### Minimum direct gap and effective electron mass across crystals that contain germanium

The numbers below are calculated, not measured. They give minimum direct gap and effective electron mass for 14 crystals that contain germanium, from PBEsol runs in CP2K. All crystal structures come from an earlier relaxation with r2SCAN.

| crystal | structure | minimum direct gap (eV) | electron mass (mₑ) |
|---|---|---|---|
| ZnCdGe4O10 | Amm2 | 1.8 | 0.211 |
| TiGeO4 | P2_1/c | 1.4 | 1.208 |
| HfSiGe2O8 | Cmmm | 2.2 | 0.321 |
| ZrHf2GeO8 | C2/m | 2.3 | 0.618 |
| SiGe3O8 | P2/m | 2.1 | 0.282 |
| KLaGeO4 | P4/nmm | 1.9 | 0.354 |
| ZrHfGe2O8 | Pm | 4.0 | 0.739 |
| Si2GeO6 | C2 | 4.9 | 0.513 |
| Hf2SiGeO8 | I-4 | 4.7 | 1.210 |
| Si3Ge3N8 | P-6 | 3.3 | 0.371 |
| TiSiGe2O8 | Cmmm | 1.7 | 1.250 |
| SiGeO4 | P-42_1m | 2.9 | 0.343 |
| Si2GeO6 | C222 | 4.8 | 0.546 |
| Ge5SnN8 | Pm | 1.6 | 0.221 |

Of all these crystals, TiSiGe2O8 has the largest effective electron mass and ZnCdGe4O10 the smallest. The values are 1.250 mₑ and 0.211 mₑ. There is no clear trend between minimum direct gap and effective electron mass in these crystals.